The density of states near the Fermi level and mean nearest-neighbour distance shown here for 7 crystals that contain platinum come from PBEsol calculations run in the unnamed plane-wave code. The mean atomic mass column comes straight from the chemical formula, not from the calculations.

| crystal | DOS within 0.2 eV of the Fermi level (states/eV per atom) | mean nearest-neighbour distance (Å) | mean atomic mass (u) |
|---|---|---|---|
| AlPt (P2_13) | 0.2 | 2.596 | 111.03 |
| YGa3Pt (I-4m2) | 0.4 | 2.588 | 98.63 |
| AgAu2Pt3 (C2) | 0.7 | 2.777 | 181.17 |
| PtSnTe4 (C2/m) | 0.4 | 2.761 | 137.36 |
| VPtSi (half-Heusler) | 0.8 | 2.460 | 91.37 |
| Cu5Pt (C2/m) | 0.3 | 2.513 | 85.47 |
| Co3Ni4Pt (P2/m) | 1.0 | 2.433 | 75.83 |

There is a general tendency here: the mean nearest-neighbour distance is mostly larger where the mean atomic mass is higher. Compare VPtSi with Cu5Pt. Although the mean atomic mass of VPtSi is higher (91.37 u against 85.47 u), its mean nearest-neighbour distance is smaller, at 2.460 Å against 2.513 Å. At 2.777 Å, the mean nearest-neighbour distance of AgAu2Pt3 is the largest mean nearest-neighbour distance here. The smallest mean nearest-neighbour distance is that of Co3Ni4Pt, at 2.433 Å.